For 14 crystals that contain oxygen, the formation energy and effective electron mass were obtained from PBE calculations carried out in Quantum ESPRESSO 7.5, and the results are compiled below.

| crystal | structure | formation energy (eV/atom) | electron mass (mₑ) |
|---|---|---|---|
| TaNbH2O6 | R3 | -1.93 | 0.71 |
| Li2BiSbO6 | R3 | -1.40 | 0.46 |
| Hf2GeO6 | C222 | -2.72 | 0.63 |
| Mg2Zn3CdO6 | Pm | -1.66 | 0.21 |
| MgMoPb2O6 | I4/m | -1.80 | 1.02 |
| Si3SnO8 | P3 | -2.40 | 0.77 |
| CaBe3O4 | Amm2 | -2.47 | 0.53 |
| Li8S3O | Pm-3m | -1.40 | 0.47 |
| CaO | rock salt | -2.94 | 0.58 |
| Ga2In2SiO8 | C2/m | -1.85 | 0.26 |
| Ba3Mn4PbO12 | P-3m1 | -2.05 | 0.48 |
| K4VSbO6 | P3 | -1.69 | 1.57 |
| TiSnPb2O6 | Pm | -1.80 | 0.60 |
| Zr2Pb3O7 | I4/mmm | -2.18 | 0.42 |

With 1.57 mₑ, the effective electron mass of K4VSbO6 is the largest in the set. The smallest effective electron mass, 0.21 mₑ, is calculated for Mg2Zn3CdO6. No clear relation between effective electron mass and formation energy is apparent in this set.